For 12 crystals of four elements, the longitudinal speed of sound, Poisson's ratio, minimum optical phonon frequency and mean nearest-neighbour distance were calculated in tblite with GFN1-xTB, and the table collects the results.

| crystal | structure | longitudinal speed of sound (km/s) | Poisson's ratio | min. optical phonon at Γ (cm⁻¹) | mean nearest-neighbour distance (Å) |
|---|---|---|---|---|---|
| AlB3P2N2 | Cm | 9.88 | 0.258 | 193 | 1.758 |
| B4SbAs2P | R3m | 7.57 | 0.195 | 82 | 2.031 |
| Si4GePbN8 | I-4 | 7.18 | 0.291 | 112 | 1.790 |
| HfTi3C2N2 | Pmmm | 6.99 | 0.262 | 122 | 2.105 |
| Al2Ga2BP5 | R3m | 6.66 | 0.293 | 60 | 2.294 |
| Al3Ga3AsP5 | P1 | 5.83 | 0.263 | 85 | 2.403 |
| Al3GaIn2P6 | P3m1 | 5.77 | 0.303 | 35 | 2.429 |
| Co2Ni2Si3Ge | Pm | 5.52 | 0.325 | 103 | 2.341 |
| Si3Ge3PbC | P3m1 | 5.12 | 0.305 | 42 | 2.285 |
| Ga2In2AsN3 | Pm | 4.38 | 0.337 | 37 | 2.095 |
| GaIn5BiP5 | Pmm2 | 4.18 | 0.362 | 15 | 2.591 |
| In6As3P2N | P31m | 3.90 | 0.361 | 30 | 2.447 |

For mean nearest-neighbour distance, the extremes were GaIn5BiP5 at 2.591 Å and AlB3P2N2 at 1.758 Å. Where the longitudinal speed of sound was higher, the mean nearest-neighbour distance was usually smaller. Al3Ga3AsP5 and Ga2In2AsN3 went against this. Al3Ga3AsP5 had the higher longitudinal speed of sound, 5.83 km/s against 4.38 km/s, but its mean nearest-neighbour distance, 2.403 Å, was larger than the 2.095 Å of Ga2In2AsN3. Whether all of these crystals can be made was not settled by the calculations, and some are known only on paper.